This section reports calculated density and minimum direct gap for 8 crystals of space group Fmm2. All values were obtained with LDA as implemented in CP2K.

```
crystal	density (g/cm³)	minimum direct gap (eV)
Cs2Al2Br3Cl3	3.85	1.8
B8SbN7	3.11	1.5
B8AsN7	2.76	2.0
Si3SnO8	2.36	3.8
B8PN7	2.34	2.2
BN	2.33	4.4
Na4Mg2SeS3	2.14	2.4
Si3CO8	2.04	6.6
```

The density ranges from 2.04 g/cm³ for Si3CO8 to 3.85 g/cm³ for Cs2Al2Br3Cl3. In general, the density is lower where the minimum direct gap is larger, with some exceptions. Not every pair follows the trend, however. Cs2Al2Br3Cl3 has a larger minimum direct gap than B8SbN7, with 1.8 eV compared with 1.5 eV, but its density of 3.85 g/cm³ is higher than the 3.11 g/cm³ of B8SbN7. Along the series B8PN7 2.34 g/cm³, B8AsN7 2.76 g/cm³, B8SbN7 3.11 g/cm³, in which a single element is exchanged for the one below it in its group, the density becomes larger at each step.